For 10 crystals of three elements, minimum direct gap and effective electron mass were calculated with PBE+U in the unnamed code. The table sums up what came out.

```
crystal	structure	minimum direct gap (eV)	electron mass (mₑ)
TiSiO4	F-43m	4.333	3.6
HfGeO4	F-43m	4.459	0.7
ZrSiO4	F-43m	4.893	0.7
SiGeO4	F-43m	4.039	0.5
SnSiO4	F-43m	2.791	0.5
HfGeO4	P-42_1m	2.279	0.4
ZrGeO4	Cmmm	1.322	0.4
HfGeO4	Cmmm	1.500	0.3
Mg7ZnSe8	Cmmm	1.244	0.3
HfGeO4	P-4m2	1.030	0.2
```

In most cases a larger effective electron mass goes along with a larger minimum direct gap. TiSiO4 goes against this: its effective electron mass is larger than that of ZrSiO4 (3.6 mₑ against 0.7 mₑ), yet its minimum direct gap is smaller (4.333 eV against 4.893 eV). Crystals that contain silicon (4 of them) average 4.014 eV in minimum direct gap, compared with 1.972 eV for the remainder.